## Calculated band gap, refractive index and formation energy for crystals that contain caesium

Band gap, refractive index and formation energy were calculated for 6 crystals that contain caesium with LDA in Quantum ESPRESSO 7.5 and are collected below. The mean atomic mass column comes from the formula, not from the calculations. Band gaps calculated with LDA are usually smaller than measured ones.

| crystal | structure | mean atomic mass (u) | band gap (eV) | long-wavelength refractive index | formation energy (eV/atom) |
|---|---|---|---|---|---|
| CsHF2 | I4/mcm | 43.0 | 6.434 | 1.51 | -2.507 |
| CsKH2F4 | I422 | 31.3 | 6.288 | 1.46 | -2.480 |
| Cs3KCl4 | Im-3m | 72.5 | 4.669 | 1.75 | -2.140 |
| CsK3Cl4 | Im-3m | 49.0 | 4.893 | 1.71 | -2.094 |
| CsBr2F | P4/mmm | 77.9 | 1.589 | 1.96 | -1.691 |
| CsICl2 | R-3m | 82.7 | 2.005 | 1.98 | -1.451 |

Order by refractive index and order by mean atomic mass are identical.